The table lists band gap, minimum optical phonon frequency and maximum zone-centre phonon frequency without LO shift for 6 crystals of space group I-4m2 that contain oxygen, all calculated with PBEsol in SIESTA 5.4.2.

```
crystal,band gap (eV),min. optical phonon at Γ (cm⁻¹),"max. phonon at Γ, no LO shift (cm⁻¹)"
ZrHfSi2O8,4.64,114.32,1011
ScTaSi2O8,3.57,116.08,1033
NbRuO4,0.00,-135.57,607
Zn2CdO3,0.24,77.59,533
HfNbO4,0.00,121.57,624
NbAlO4,1.65,168.88,712
```

On the whole, a larger band gap went with a higher maximum zone-centre phonon frequency without LO shift in this table. Zn2CdO3 and HfNbO4 did not fit the tendency. Zn2CdO3 had the larger band gap, 0.24 eV against 0.00 eV, and still the lower maximum zone-centre phonon frequency without LO shift, 533 cm⁻¹ against 624 cm⁻¹. The 3 crystals that contain niobium had a mean band gap of 0.55 eV, the others one of 2.82 eV.

Imaginary phonon frequencies were listed in the table as negative numbers. Any such entry meant that the structure was not stable as it stood.